Maximum gap near the Fermi level and change in volume per atom for a set of point defects in crystals that contain phosphorus

Calculated values of the maximum gap near the Fermi level and change in volume per atom follow for 8 point defects in crystals that contain phosphorus. The method is PBEsol, and the program is VASP.

```
crystal    crystal structure                                                             defect  max. gap near the Fermi level (eV)  change in volume (%)
Ga3As2P                 Imm2                                         Se-doped, cell of 30 atoms                                 0.6                  2.21
Al2AsP                   R3m                                                           14.3% Sn                                 0.8                  1.89
GaP                    I-4m2                  12.5% Sn, +2.4% biaxial strain in the (001) plane                                 0.8                  1.50
Al4Sb3P                 Pmm2  Si-doped, +2% biaxial strain in the (001) plane, cell of 32 atoms                                 0.6                  0.35
Ga2AsP                 P-4m2                    6.25% Si, +1% biaxial strain in the (001) plane                                 0.9                 −0.17
ZnCdGe2P4                I-4                                         Au-doped, cell of 32 atoms                                 0.8                 −1.08
InPS4                    I-4                                         Zn-doped, cell of 30 atoms                                 2.3                 −2.12
Al4GaP5                  R3m                                          C-doped, cell of 30 atoms                                 1.3                 −3.42
```

- Highest value of change in volume per atom: Se-doped Ga3As2P, 2.21 %. Lowest value: C-doped Al4GaP5, −3.42 %.
- A larger maximum gap near the Fermi level generally goes with a smaller change in volume per atom.
- Al2AsP with 14.3% Sn and Si-doped Al4Sb3P run against this tendency. Al2AsP with 14.3% Sn has the larger maximum gap near the Fermi level, 0.8 eV against 0.6 eV, but its change in volume per atom, 1.89 %, is larger than the 0.35 % of Si-doped Al4Sb3P.
- The 3 crystals that contain arsenic have a mean change in volume per atom of 1.31 %. The others have a mean of −0.95 %.